The mean nearest-neighbour distance and electron affinity of 13 films that contain rubidium are listed in the table below. All values were calculated with PBE in GPAW 26.7.0.

| crystal | crystal structure | film | mean nearest-neighbour distance (Å) | electron affinity (eV) |
|---|---|---|---|---|
| Rb2TiCl6(111) | Fm-3m | 17.7 Å | 2.6262 | 4.5 |
| Rb2PdC2(11-20) | P-3m1 | 8.2 Å | 2.1049 | 1.9 |
| Rb2Se(111) | antifluorite | 18.4 Å | 3.5089 | 1.3 |
| Rb6AsP(11-20) | P-6m2 | 6.1 Å | 3.4642 | 1.9 |
| CsRbI2(11-20) | R-3m | 8.1 Å | 3.7296 | 1.8 |
| RbKIBr(110) | P4/mmm | 14.1 Å | 3.4986 | 1.8 |
| CsRbClF(110) | P4mm | 12.6 Å | 2.8614 | 1.2 |
| Rb3Bi(0001) | P6_3/mmc | 11.6 Å | 3.8374 | 2.1 |
| Rb2SnF6(11-20) | P-3m1 | 9.3 Å | 2.1836 | 3.2 |
| CsRb2Cl3(001) | – | 11 Å, Rb at the surface | 3.3944 | 1.5 |
| RbKAu2(110) | Heusler | 8.7 Å | 3.5033 | 2.9 |
| Rb2SnBr6(111) | Fm-3m | 19.1 Å | 2.9024 | 4.9 |
| Rb2PtC2(11-20) | P-3m1 | 8.2 Å | 2.1040 | 1.9 |

No clear relation between mean nearest-neighbour distance and electron affinity is apparent in this table. The mean nearest-neighbour distance is largest for Rb3Bi(0001) (3.8374 Å) and smallest for Rb2PtC2(11-20) (2.1040 Å).